# Crystals of space group R-3m that contain oxygen: band gap and maximum atomic spin moment

The table below gives the band gap and maximum atomic spin moment of 16 crystals of space group R-3m that contain oxygen, as calculated with r2SCAN in VASP. The values of mean atomic mass are taken from the formula of each crystal and were not calculated.

| crystal | band gap (eV) | max. spin moment of an atom (μB) | mean atomic mass (u) |
|---|---|---|---|
| Sr3Mn2O8 | 1.6 | 1.681 | 38.5 |
| MgCoO2 | 0.8 | 2.661 | 28.8 |
| NaFeO2 | 0.8 | 4.119 | 27.7 |
| Li3Fe3PdO8 | 0.7 | 4.113 | 28.2 |
| Li3Fe3PtO8 | 0.6 | 4.113 | 34.1 |
| Li3Fe3NiO8 | 0.4 | 4.102 | 25.0 |
| CoCu3Pd4O8 | 0.0 | 0.803 | 50.2 |
| MnPtO2 | 0.0 | 3.814 | 70.5 |
| Li2Mn3GaO8 | 0.0 | 2.565 | 26.9 |
| Li4NiRu3O8 | 0.0 | 1.642 | 32.4 |
| BaNi4O8 | 0.0 | 1.589 | 38.5 |
| Cu2H3IO3 | 0.0 | 0.652 | 33.9 |
| CuAuO2 | 0.0 | 0.839 | 73.1 |
| Li3PdOs3O8 | 0.0 | 1.149 | 55.1 |
| Co3CuPd4O8 | 0.0 | 0.810 | 49.6 |
| Sc3AlCu2O8 | 0.0 | 0.699 | 29.8 |

In general, a larger maximum atomic spin moment is accompanied by a larger band gap, though the relation is not strict. An exception is found in Li3Fe3PtO8 and Sr3Mn2O8. The maximum atomic spin moment of Li3Fe3PtO8 is larger (4.113 μB against 1.681 μB), but its band gap, at 0.6 eV, is smaller than that of Sr3Mn2O8, at 1.6 eV. Another departure concerns Li3Fe3NiO8 and MgCoO2. Although Li3Fe3NiO8 possesses the larger maximum atomic spin moment of the two, 4.102 μB as opposed to 2.661 μB, its band gap of 0.4 eV is smaller than that of MgCoO2, which is 0.8 eV. Of the crystals listed, 4 contain iron. Their mean maximum atomic spin moment is 4.112 μB, compared with 1.575 μB for the others. The values of maximum atomic spin moment lie between 0.652 μB, found for Cu2H3IO3, and 4.119 μB, found for NaFeO2.

These calculations leave open whether every crystal listed can be synthesised. Several of them exist only on paper.